**Calculated formation energy and density of states near the Fermi level of crystals of three elements**

Calculations with PBEsol in VASP 6.6.1 have now been completed for 16 crystals of three elements, and the table presents the resulting formation energy and density of states near the Fermi level.

| crystal | structure | formation energy (eV/atom) | DOS within 0.2 eV of the Fermi level (states/eV per atom) |
|---|---|---|---|
| HfTiC2 | P-6m2 | −0.8121 | 0.13 |
| ZrHf2C3 | Immm | −0.9973 | 0.15 |
| Ta2SeC | Imm2 | −0.4113 | 0.18 |
| WMo3C4 | Imm2 | −0.2272 | 0.19 |
| CoPd2Si6 | Immm | −0.4043 | 0.20 |
| Cd4TeSe3 | R-3m | −0.4069 | 0.22 |
| SrGa2Pt3 | P6/mmm | −0.8659 | 0.26 |
| YAl2Ge2 | P-3m1 | −0.4576 | 0.31 |
| Cu3AuGe4 | P2/m | 0.0338 | 0.33 |
| CaHgCl3 | R3c | −1.4884 | 0.52 |
| Mo6BC3 | Amm2 | 0.0529 | 0.56 |
| Co3PtSi4 | Amm2 | −0.5458 | 0.60 |
| GaCo3Cu4 | P3m1 | 0.0998 | 0.62 |
| LiRu3Si2 | P6/mmm | −0.0576 | 1.06 |
| ZrTiIr4 | F-43m | −0.5333 | 1.08 |
| HoPtBi | P4_2/mmc | −0.7810 | 1.46 |

No clear relation between formation energy and density of states near the Fermi level is apparent in this table.